I used VASP 6.6.1 with B3LYP to calculate the band gap and mean nearest-neighbour distance for 7 crystals of four elements. The table gives the values I obtained.

```
crystal    structure  band gap (eV)  mean nearest-neighbour distance (Å)
Al4CN2O        I-42m           3.67                                1.911
ScCdPS           R3m           3.08                                2.527
AlCdPS           R3m           3.01                                2.393
Al4SeCN2       I-42m           1.99                                2.005
Mg2SiPbP4        I-4           1.91                                2.395
InCdPS           R3m           1.65                                2.573
MgCd2Se2S       P3m1           1.35                                2.783
```

When I compared the mean nearest-neighbour distance with the band gap, a larger mean nearest-neighbour distance was most of the time linked to a smaller band gap. For ScCdPS and Al4SeCN2, the relation is reversed. The mean nearest-neighbour distance of ScCdPS is larger (2.527 Å against 2.005 Å), but its band gap is larger (3.08 eV against 1.99 eV). The 3 crystals that contain aluminium have a mean band gap of 2.89 eV, while the others have a mean of 2.00 eV. AlCdPS and Mg2SiPbP4 have nearly the same mean nearest-neighbour distance (2.393 Å and 2.395 Å), but their band gaps are clearly different, at 3.01 eV and 1.91 eV.